Results for crystals that contain oxygen: volume per atom, density and band gap

This table contains 10 crystals that contain oxygen. Their volume per atom, density and band gap were not taken from experiment but calculated with SCAN+rVV10 in VASP. The mean atomic mass is not a calculated result but follows directly from the chemical formula.

\begin{tabular}{lrrrrr}
\hline
crystal & structure & mean atomic mass (u) & volume per atom (Å³) & density (g/cm³) & band gap (eV) \\
\hline
MgSiO3 & Cmcm & 20 & 8.034 & 4.1 & 6.0 \\
VO2 & P4\_2/mnm & 28 & 9.689 & 4.7 & 0.0 \\
Ti2FeNiO6 & R3 & 31 & 10.081 & 5.0 & 0.3 \\
ZrTiN2O & I4mm & 37 & 15.837 & 3.8 & 1.4 \\
NiO & rock salt & 37 & 9.082 & 6.8 & 0.9 \\
ZrO2 & P4\_2/mnm & 41 & 12.784 & 5.3 & 4.1 \\
MoO2 & P4\_2/mnm & 43 & 11.368 & 6.2 & 0.0 \\
Zr2N2O & I4/mmm & 45 & 17.697 & 4.2 & 2.0 \\
Ag4WMoO8 & F-43m & 60 & 14.170 & 7.0 & 2.1 \\
SnO & Pmn2\_1 & 67 & 18.683 & 6.0 & 1.6 \\
\hline
\end{tabular}

From these values, no systematic dependence of the mean atomic mass on the band gap can be identified.